Using UPET with PET-OMAD-S, the mean nearest-neighbour distance, Poisson's ratio and shear modulus of 20 crystals that contain lead were calculated, and they are listed in the following table.

| crystal | structure | mean nearest-neighbour distance (Å) | Poisson's ratio | shear modulus (GPa) |
|---|---|---|---|---|
| Si3Ge2PbC2 | Cmm2 | 2.11 | 0.28 | 46.6 |
| Si5Ge5PbC | Cm | 2.25 | 0.26 | 43.0 |
| ZnCu2PbS4 | I-42m | 2.32 | 0.34 | 24.4 |
| BaPbO3 | cubic perovskite | 2.33 | 0.26 | 60.8 |
| Sc3PbB | Pm-3m | 2.51 | 0.17 | 68.0 |
| MgPb2S3 | Pmn2_1 | 2.66 | 0.28 | 21.7 |
| NbRhPb | half-Heusler | 2.69 | 0.36 | 44.6 |
| Sc3GaPb | Pm-3m | 2.71 | 0.21 | 40.0 |
| HgPbTeS | Pmm2 | 2.73 | 0.27 | 16.5 |
| Li7Pb2 | Cmmm | 2.77 | 0.20 | 18.2 |
| PtPb | NiAs type | 2.79 | 0.40 | 21.9 |
| Sc3PbSe4 | Pm-3m | 2.80 | 0.32 | 30.5 |
| Pd3Pb | Cu3Au type | 2.86 | 0.34 | 50.9 |
| BaPb2As2 | P-3m1 | 2.95 | 0.36 | 10.1 |
| Li2InPb | P4/mmm | 2.97 | 0.29 | 16.4 |
| BaGe2Pb | C2/m | 2.98 | 0.32 | 15.6 |
| CsPbBrCl2 | P4/mmm | 3.07 | 0.35 | 7.3 |
| MgSn2Pb3Te6 | C2/m | 3.09 | 0.28 | 22.8 |
| Pb2TeSe | P4/mmm | 3.14 | 0.30 | 20.9 |
| BaPb2 | CdI2 type | 3.23 | 0.30 | 13.7 |

The highest shear modulus belongs to Sc3PbB, at 68.0 GPa, while CsPbBrCl2 has the lowest, at 7.3 GPa. The shear modulus and the mean nearest-neighbour distance tend to move in opposite directions: a higher shear modulus usually goes with a smaller mean nearest-neighbour distance. Compared with MgPb2S3, Pd3Pb has a higher shear modulus (50.9 GPa against 21.7 GPa) but a larger mean nearest-neighbour distance (2.86 Å against 2.66 Å), which runs against the trend. Not all of these crystals are known to be makeable, since some exist only on paper, and calculations of this kind do not settle the question.